**Maximum shift of a host atom, outward shift of the neighbours and defect formation energy of oxygen vacancies**

I ran PET-OMat-S calculations in UPET for 20 oxygen vacancies. The table gives the resulting maximum shift of a host atom, outward shift of the neighbours and defect formation energy for each of them.

| crystal | crystal structure | defect | max. shift of a host atom (Å) | mean outward shift of neighbours (Å) | defect formation energy (eV) |
|---|---|---|---|---|---|
| La2O3 | P6/mmm | O vacancy, +2% biaxial strain in the (0001) plane, cell of 29 atoms | 0.106 | 0.10 | 0.523 |
| ReO3 | ReO3 type | O vacancy, cell of 31 atoms | 0.073 | 0.06 | 1.656 |
| TiO2 | Pnma | O vacancy (3-fold site), cell of 23 atoms | 0.348 | 0.04 | 0.332 |
| Ag2O3 | Fdd2 | O vacancy (3-fold site), cell of 29 atoms | 0.719 | 0.02 | 0.799 |
| Zr4O | R-3 | O vacancy (site 1 of 2), cell of 29 atoms | 0.043 | 0.01 | 0.112 |
| CdO | rock salt | O vacancy, cell of 31 atoms | 0.024 | 0.00 | 0.763 |
| MgO | wurtzite | O vacancy, cell of 35 atoms | 0.022 | 0.00 | 0.927 |
| Ta2O5 | C2/c | O vacancy (site 3 of 3), cell of 27 atoms | 0.125 | −0.02 | 2.224 |
| HfO2 | P2_1/c | O vacancy (3-fold site), cell of 23 atoms | 0.126 | −0.03 | 1.155 |
| Ga2O3 | C2/m | O vacancy (site 2 of 3), cell of 29 atoms | 0.398 | −0.04 | 1.501 |
| BeO | P4_2/mnm | O vacancy, cell of 31 atoms | 0.065 | −0.05 | 1.821 |
| ZrO2 | P4_2/nmc | O vacancy, cell of 23 atoms | 0.103 | −0.05 | 0.767 |
| Al2O3 | C2/m | O vacancy (site 1 of 3), cell of 29 atoms | 0.188 | −0.06 | 1.427 |
| SnO2 | P4_2/mnm | O vacancy, cell of 23 atoms | 0.116 | −0.06 | 1.491 |
| CuO | P4_2/mmc | O vacancy, +1.5% biaxial strain in the (001) plane, cell of 31 atoms | 0.128 | −0.10 | 0.732 |
| IrO2 | P4_2/mnm | O vacancy, cell of 23 atoms | 0.209 | −0.13 | 2.240 |
| LiO | P6_3/mmc | O vacancy, cell of 31 atoms | 0.182 | −0.15 | −2.045 |
| ZnO | wurtzite | O vacancy, cell of 35 atoms | 0.222 | −0.19 | 0.872 |
| Cu2O | P4_2/nnm | O vacancy, +0.8% biaxial strain in the (001) plane, cell of 23 atoms | 0.320 | −0.32 | 0.937 |
| SiO2 | P6_322 | O vacancy (site 2 of 2), cell of 35 atoms | 0.354 | −0.35 | 1.081 |

Sorting the table by defect formation energy does not bring the outward shift of the neighbours values into any recognizable order. No crystal in the table has a defect formation energy above that of the O vacancy in IrO2 (2.240 eV) or below that of the O vacancy in LiO (−2.045 eV).